## Calculated distance to the site's neighbours, maximum gap near the Fermi level and change in volume per atom across antimony-doped crystals

We computed distance to the site's neighbours, maximum gap near the Fermi level and change in volume per atom with HSE06 in the unnamed plane-wave code for 10 antimony-doped crystals, and the table gives the results.

| crystal | crystal structure | defect | mean distance to neighbours (Å) | max. gap near the Fermi level (eV) | change in volume (%) |
|---|---|---|---|---|---|
| LaAsO4 | I4_1/a | Sb-doped, cell of 60 atoms | 1.87 | 5.660 | 0.9 |
| Ta2O5 | C2/c | Sb-doped, cell of 28 atoms | 1.98 | 4.578 | -0.5 |
| Al4Bi2O9 | Pbam | Sb-doped, cell of 30 atoms | 2.10 | 4.014 | -0.5 |
| SiO2 | I-42d | Sb-doped, cell of 48 atoms | 1.97 | 3.322 | 2.5 |
| ZnO | wurtzite | Sb-doped, cell of 36 atoms | 2.17 | 2.121 | 3.4 |
| CdSe | wurtzite | Sb-doped, cell of 36 atoms | 2.86 | 1.228 | 1.6 |
| Cd3Hg2SeS4 | I-4m2 | Sb-doped, cell of 30 atoms | 2.64 | 0.960 | 2.4 |
| In4CuAg3Te8 | P-4 | Sb-doped, cell of 32 atoms | 2.74 | 0.688 | -0.3 |
| Cu2HgSiTe4 | I-42m | Sb-doped, cell of 40 atoms | 2.84 | 0.531 | 2.1 |
| In2GeTe | I-42d | Sb-doped, cell of 32 atoms | 2.83 | 0.274 | 2.3 |

If you compare crystals two at a time, the one with the larger distance to the site's neighbours mostly has the smaller maximum gap near the Fermi level. Look at Sb-doped CdSe and Sb-doped In4CuAg3Te8 to see that the rule is not strict: Sb-doped CdSe has a larger distance to the site's neighbours (2.86 Å against 2.74 Å), but a larger maximum gap near the Fermi level (1.228 eV against 0.688 eV). The largest maximum gap near the Fermi level in the table belongs to Sb-doped LaAsO4 (5.660 eV), the smallest to Sb-doped In2GeTe (0.274 eV). Taking the 5 crystals that contain oxygen on their own gives a mean maximum gap near the Fermi level of 3.939 eV, against 0.736 eV for the others.